## Crystals that contain oxygen: calculated minimum optical phonon frequency, volume per atom and shear modulus

We calculate the minimum optical phonon frequency, volume per atom and shear modulus of 8 crystals that contain oxygen with PBEsol, using Quantum ESPRESSO 7.5, and collect the results in the table below.

| crystal | structure | min. optical phonon at Γ (cm⁻¹) | volume per atom (Å³) | shear modulus (GPa) |
|---|---|---|---|---|
| LiHO | R3m | 358 | 7.54 | 24.8 |
| MgSiO3 | R-3 | 279 | 8.85 | 123.9 |
| MgHfB2O6 | R-3 | 161 | 9.79 | 80.5 |
| AlInO3 | P6_3/mmc | 92 | 10.88 | 91.2 |
| YNbO4 | P2_1 | 108 | 11.77 | 79.0 |
| Ca2MgO3 | P-3m1 | 163 | 12.13 | 80.9 |
| SiCO4 | F-43m | -211 | 13.39 | 70.5 |
| Rb3VO8 | I-42m | 38 | 15.65 | 15.2 |

You can see a tendency for the minimum optical phonon frequency to be lower where the volume per atom is larger. Ca2MgO3 and AlInO3 go against the tendency. The volume per atom of Ca2MgO3 is larger (12.13 Å³, compared with 10.88 Å³), and still its minimum optical phonon frequency is higher: 163 cm⁻¹ compared with 92 cm⁻¹. The volume per atom ranges from 7.54 Å³ for LiHO up to 15.65 Å³ for Rb3VO8. A minus sign in front of a frequency marks it as imaginary. Imaginary frequencies show that this form of the structure is not stable.